### Crystals of three elements: minimum direct gap and effective electron mass

Listed here are 7 crystals of three elements with their minimum direct gap and effective electron mass. The values come from calculations with PW91, run in ABINIT. The geometries used here come from an earlier relaxation with PBE. The mean atomic mass is not a calculated result. It follows from the chemical formula.

```
crystal          mean atomic mass (u)  minimum direct gap (eV)  electron mass (mₑ)
Rb2NiF6 (Fm-3m)                 38.18                    1.621                 3.9
AlInO3 (R3c)                    37.96                    2.299                 0.3
K2NiF6 (Fm-3m)                  27.88                    1.566                 3.0
Cs2NiF6 (Fm-3m)                 48.72                    1.664                 5.3
Na2NiF6 (Fm-3m)                 24.30                    1.420                 1.9
AlBiO3 (R3m)                    56.79                    3.028                 0.3
Al2AsP (R3m)                    39.96                    2.098                 0.3
```

In most cases, a crystal whose minimum direct gap is larger also has a higher mean atomic mass. AlInO3 runs against this tendency: its minimum direct gap of 2.299 eV is larger than that of Cs2NiF6 (1.664 eV), yet its mean atomic mass, 37.96 u, is lower than the 48.72 u of Cs2NiF6. In this set the minimum direct gap is largest for AlBiO3 (3.028 eV) and smallest for Na2NiF6 (1.420 eV). Down one group of the periodic table, with only one element changed, the minimum direct gap rises at each step: Na2NiF6 1.420 eV, K2NiF6 1.566 eV, Rb2NiF6 1.621 eV, Cs2NiF6 1.664 eV.